# Ionisation energy, band gap and electron affinity for a set of films that contain indium

For 8 films that contain indium, the ionisation energy, band gap and electron affinity were calculated with LDA using CP2K 2026.2, and the results are collected in the table below. Prior to these calculations, the crystal structures were relaxed with r2SCAN.

| crystal | crystal structure | film | ionisation energy (eV) | band gap (eV) | electron affinity (eV) |
|---|---|---|---|---|---|
| YScInN3(110) | I4mm | 7.0 Å | 4.1 | 0.85 | 3.23 |
| YSc2InN4(100) | I4/mmm | 9.3 Å | 4.1 | 0.92 | 3.17 |
| GaInSb2(11-20) | R3m | 4.5 Å | 5.0 | 1.00 | 4.01 |
| Al2InBP4(11-20) | P3m1 | 5.6 Å | 5.2 | 0.30 | 4.91 |
| Ga3In2SbAs4(11-20) | R3m | 4.2 Å | 5.2 | 1.39 | 3.83 |
| MgInBr3(001) | Pnma | 22.7 Å | 6.1 | 2.00 | 4.07 |
| In2O3(010) | Pbcn | 8.3 Å | 6.7 | 0.33 | 6.39 |
| GaInF6(11-20) | R-3 | 5.2 Å | 10.1 | 3.66 | 6.47 |

On the whole, the ionisation energy is higher where the electron affinity is larger. GaInSb2(11-20) departs from this tendency: its electron affinity is larger than that of Ga3In2SbAs4(11-20) (4.01 eV against 3.83 eV), yet its ionisation energy is lower (5.0 eV against 5.2 eV).

The largest electron affinity in the table belongs to GaInF6(11-20), at 6.47 eV, while the smallest is that of YSc2InN4(100), at 3.17 eV. In electron affinity, In2O3(010) and GaInF6(11-20) are almost equal, at 6.39 eV and 6.47 eV. In ionisation energy, by contrast, they differ distinctly, at 6.7 eV and 10.1 eV.